## Gap between filled and empty levels and defect formation energy of point defects in crystals that contain copper

Calculations with PBE in CP2K provide the gap between filled and empty levels and defect formation energy of the 10 point defects in crystals that contain copper compiled below.

```
crystal    crystal structure                                               defect  gap between filled and empty levels (eV)  defect formation energy (eV)
AlCuRu          half-Heusler                         Ru vacancy, cell of 23 atoms                                      0.00                         -0.88
Al2CuAgO4              P-6m2                         Ag vacancy, cell of 31 atoms                                      0.00                          0.57
InCuSe2                 P3m1                     H interstitial, cell of 37 atoms                                      0.00                          0.58
GaInCu2S4                I-4           Cu vacancy (site 1 of 2), cell of 31 atoms                                      0.00                          0.66
AlCuGe2P4                I-4    Cu-on-Ge antisite (site 1 of 2), cell of 32 atoms                                      0.00                          1.20
TaCu3S4                P-43m                     S interstitial, cell of 33 atoms                                      1.44                          1.41
Cu2O                   Pn-3m                          O vacancy, cell of 23 atoms                                      0.91                          1.84
GaCuW2O8                  P2                     O interstitial, cell of 25 atoms                                      0.08                          2.19
LiCuO                   C2/m  O vacancy (next to 3 Cu and 1 Li), cell of 23 atoms                                      1.42                          3.03
TaCuO3                  Cmcm            O vacancy (3-fold site), cell of 29 atoms                                      1.65                          3.84
```

In most cases, the defect formation energy is higher where the gap between filled and empty levels is larger. The tendency does not hold for the S interstitial in TaCu3S4 relative to the O interstitial in GaCuW2O8: with 1.44 eV against 0.08 eV, the S interstitial in TaCu3S4 has the larger gap between filled and empty levels, but its defect formation energy of 1.41 eV is lower than that of the O interstitial in GaCuW2O8, 2.19 eV. The energies given are for neutral defects, where atoms are exchanged with the pure elements.